## Band gaps of crystals that contain silicon

For 10 crystals that contain silicon, the band gaps were calculated with BLYP in VASP 6.6.1 and collected in the table below. Mean atomic masses were taken from the composition given by each formula and were not part of the calculated results.

| crystal | structure | band gap (eV) | mean atomic mass (u) |
|---|---|---|---|
| ZrTiSi | P-62m | 0.00 | 55.73 |
| ZnFeCoSi | F-43m | 0.00 | 52.06 |
| SiGe | zinc blende | 0.63 | 50.36 |
| V3Si | Pm-3n | 0.00 | 45.23 |
| GeSiC2 | R3m | 1.74 | 31.18 |
| MgSiP2 | I-42d | 1.74 | 28.58 |
| TiSiC2 | R3m | 1.33 | 24.99 |
| TiSiC2 | P-4m2 | 0.47 | 24.99 |
| Si2GeO6 | C222 | 4.26 | 24.98 |
| SiO2 | rutile | 4.81 | 20.03 |

Crystals with a higher mean atomic mass tended to have a smaller band gap. An exception was GeSiC2: its mean atomic mass of 31.18 u was higher than the 24.99 u of TiSiC2 (P-4m2), yet its band gap, 1.74 eV, was larger than that of TiSiC2 (P-4m2), 0.47 eV.